# Table of density, band gap, formation energy and volume per atom for crystals that contain selenium

The density, band gap, formation energy and volume per atom given here for 9 crystals that contain selenium were calculated, with PBEsol as the method and VASP as the code.

| crystal | density (g/cm³) | band gap (eV) | formation energy (eV/atom) | volume per atom (Å³) |
|---|---|---|---|---|
| Eu2TeSe (P4/mmm) | 7.161 | 0.00 | -1.851 | 29.6 |
| Cd2CuAg3Sn2Se8 (C2) | 5.825 | 0.00 | -0.300 | 26.4 |
| Ca2Mg4Se3S3 (P2/c) | 3.462 | 2.30 | -1.598 | 20.4 |
| TaNb3Se6 (Pm) | 7.963 | 0.00 | -0.887 | 19.5 |
| NbPdSe (P2_13) | 8.248 | 0.00 | -0.160 | 18.7 |
| IrRuSe4 (P2_1/c) | 9.564 | 0.00 | -0.390 | 17.6 |
| SrSeO4 (F-43m) | 3.680 | 2.93 | -1.437 | 17.3 |
| Li3V3SeS5 (Cm) | 3.905 | 0.00 | -1.138 | 14.6 |
| Cr2SeO (R-3m) | 6.141 | 0.00 | -0.502 | 13.5 |

The highest density belongs to IrRuSe4, at 9.564 g/cm³. The lowest belongs to Ca2Mg4Se3S3, at 3.462 g/cm³. As a rule, the band gap tends to be smaller where the density is higher. Against the tendency, the band gap of SrSeO4 is larger than that of Ca2Mg4Se3S3 (2.93 eV against 2.30 eV), even though SrSeO4 has the higher density (3.680 g/cm³ against 3.462 g/cm³).